Below are the formation energy, minimum optical phonon frequency and mean nearest-neighbour distance of 14 crystals that contain gallium. They were calculated, not measured. The method was MACE-MPA-0, and the program was MACE 0.3.16. The mean atomic mass is not a result of the calculations. It follows from the formula.

```json
[
  {"crystal": "Al2Ga6SbAs7", "structure": "P3m1", "formation energy (eV/atom)": -0.3459, "min. optical phonon at Γ (cm⁻¹)": 26.4, "mean nearest-neighbour distance (Å)": 2.494, "mean atomic mass (u)": 69.9},
  {"crystal": "Al5Ga3Au4", "structure": "P-42m", "formation energy (eV/atom)": -0.3522, "min. optical phonon at Γ (cm⁻¹)": 63.8, "mean nearest-neighbour distance (Å)": 2.633, "mean atomic mass (u)": 94.3},
  {"crystal": "LiGaTe2", "structure": "R3m", "formation energy (eV/atom)": -0.5763, "min. optical phonon at Γ (cm⁻¹)": 40.5, "mean nearest-neighbour distance (Å)": 2.626, "mean atomic mass (u)": 83.0},
  {"crystal": "Al2Ga2PN3", "structure": "Cm", "formation energy (eV/atom)": -0.6402, "min. optical phonon at Γ (cm⁻¹)": 127.1, "mean nearest-neighbour distance (Å)": 1.989, "mean atomic mass (u)": 33.3},
  {"crystal": "GaIn2P3", "structure": "C222_1", "formation energy (eV/atom)": -0.2858, "min. optical phonon at Γ (cm⁻¹)": 68.9, "mean nearest-neighbour distance (Å)": 2.469, "mean atomic mass (u)": 65.4},
  {"crystal": "NaGdGa6", "structure": "P4/mmm", "formation energy (eV/atom)": -0.2629, "min. optical phonon at Γ (cm⁻¹)": 35.1, "mean nearest-neighbour distance (Å)": 2.987, "mean atomic mass (u)": 74.8},
  {"crystal": "Ga4InAs5", "structure": "R3m", "formation energy (eV/atom)": -0.3106, "min. optical phonon at Γ (cm⁻¹)": 35.5, "mean nearest-neighbour distance (Å)": 2.501, "mean atomic mass (u)": 76.8},
  {"crystal": "SrGaSnH", "structure": "P3m1", "formation energy (eV/atom)": -0.4941, "min. optical phonon at Γ (cm⁻¹)": 99.7, "mean nearest-neighbour distance (Å)": 2.192, "mean atomic mass (u)": 69.3},
  {"crystal": "Mn3GaFe3Si", "structure": "R3m", "formation energy (eV/atom)": -0.1890, "min. optical phonon at Γ (cm⁻¹)": 124.4, "mean nearest-neighbour distance (Å)": 2.429, "mean atomic mass (u)": 53.8},
  {"crystal": "SrGa2O4", "structure": "Cc", "formation energy (eV/atom)": -2.3809, "min. optical phonon at Γ (cm⁻¹)": 60.3, "mean nearest-neighbour distance (Å)": 1.948, "mean atomic mass (u)": 41.6},
  {"crystal": "YAl6GaN8", "structure": "C2/m", "formation energy (eV/atom)": -1.0014, "min. optical phonon at Γ (cm⁻¹)": -134.0, "mean nearest-neighbour distance (Å)": 2.010, "mean atomic mass (u)": 27.0},
  {"crystal": "Ga5InAs2N8", "structure": "P-42m", "formation energy (eV/atom)": 0.0035, "min. optical phonon at Γ (cm⁻¹)": -144.8, "mean nearest-neighbour distance (Å)": 2.023, "mean atomic mass (u)": 45.3},
  {"crystal": "ScAlGaN3", "structure": "P3m1", "formation energy (eV/atom)": -1.0418, "min. optical phonon at Γ (cm⁻¹)": 111.8, "mean nearest-neighbour distance (Å)": 2.125, "mean atomic mass (u)": 30.6},
  {"crystal": "Al2GaAs2P", "structure": "Imm2", "formation energy (eV/atom)": -0.4806, "min. optical phonon at Γ (cm⁻¹)": 102.0, "mean nearest-neighbour distance (Å)": 2.413, "mean atomic mass (u)": 50.8}
]
```

Sorted by mean nearest-neighbour distance, the table starts with SrGa2O4 at 1.948 Å. It ends with NaGdGa6 at 2.987 Å. The table shows a tendency. A larger mean nearest-neighbour distance usually comes with a higher mean atomic mass. NaGdGa6 and LiGaTe2 go against this tendency. NaGdGa6 has the larger mean nearest-neighbour distance, 2.987 Å against 2.626 Å. Yet its mean atomic mass is lower, 74.8 u against 83.0 u. A further counterexample is Mn3GaFe3Si compared with SrGaSnH. The mean nearest-neighbour distance of Mn3GaFe3Si is 2.429 Å. The mean nearest-neighbour distance of SrGaSnH is 2.192 Å. Even so, the mean atomic mass of Mn3GaFe3Si is lower: 53.8 u for Mn3GaFe3Si against 69.3 u for SrGaSnH. The phonon table lists imaginary frequencies as negative numbers. Each such entry shows that the structure is not stable in this form.